## Films that contain tin, calculated mean nearest-neighbour distance, ionisation energy and band gap

For 7 films that contain tin we have calculated the mean nearest-neighbour distance, ionisation energy and band gap with PBEsol, and the runs were done in VASP. The results are tabulated below.

| crystal | crystal structure | film | mean nearest-neighbour distance (Å) | ionisation energy (eV) | band gap (eV) |
|---|---|---|---|---|---|
| GeSnO4(001) | P-42_1m | 6.1 Å | 1.818 | 7.89 | 1.344 |
| Sn3N4(0001) | P6_3/m | 3.4 Å | 2.016 | 6.13 | 1.223 |
| HfSnS4(110) | Imma | 10.3 Å | 2.444 | 6.23 | 1.137 |
| SnSe2(110) | I-42d | 10.2 Å | 2.492 | 5.91 | 1.088 |
| ZrSnS4(110) | Imma | 7.7 Å | 2.442 | 6.19 | 0.893 |
| Ge2SnN4(010) | P2_1/m | 6.4 Å | 1.822 | 6.03 | 0.667 |
| CdSnSb2(11-20) | P3m1 | 9.2 Å | 2.769 | 4.62 | 0.289 |

For ionisation energy, the extremes are GeSnO4(001) at 7.89 eV and CdSnSb2(11-20) at 4.62 eV, the former being the highest and the latter the lowest in the set. On the whole, crystals with a larger band gap also have a higher ionisation energy. The tendency is not without exceptions. Sn3N4(0001) goes against this: its band gap is larger than that of HfSnS4(110) (1.223 eV against 1.137 eV), yet its ionisation energy is lower (6.13 eV against 6.23 eV).